### Calculated shear modulus and Debye temperature of crystals of space group Cm

Each row holds one of 10 crystals of space group Cm, together with its shear modulus and Debye temperature. The values come from PBEsol calculations run in VASP 6.6.1.

\begin{tabular}{lrr}
\hline
crystal & shear modulus (GPa) & elastic Debye temperature (K) \\
\hline
AlBN2 & 165.6 & 1151.86 \\
Al2GaPN2 & 79.5 & 639.85 \\
MgZnO2 & 42.8 & 463.60 \\
Ga4InP5 & 47.7 & 397.63 \\
Al2InSbP2 & 34.9 & 338.43 \\
Ga5InSb3As3 & 32.0 & 267.69 \\
ZnGaAgSe3 & 21.6 & 228.64 \\
In2Se2S & 12.6 & 173.21 \\
MgZnCd2Te4 & 14.3 & 172.68 \\
MgCd3Te4 & 12.8 & 160.37 \\
\hline
\end{tabular}

At the top end of the shear modulus range stands AlBN2 with 165.6 GPa. The bottom end is In2Se2S with 12.6 GPa. Crystals with a higher shear modulus mostly have a higher Debye temperature as well, though the rule does not hold for every pair.

Against this tendency, Ga4InP5 has a higher shear modulus than MgZnO2 (47.7 GPa against 42.8 GPa) but a lower Debye temperature (397.63 K against 463.60 K). A mean shear modulus of 93.3 GPa is found for the 3 crystals that contain aluminium, and one of 26.3 GPa for all others.

Some of these crystals exist only on paper. The calculations do not tell whether all of them can be made.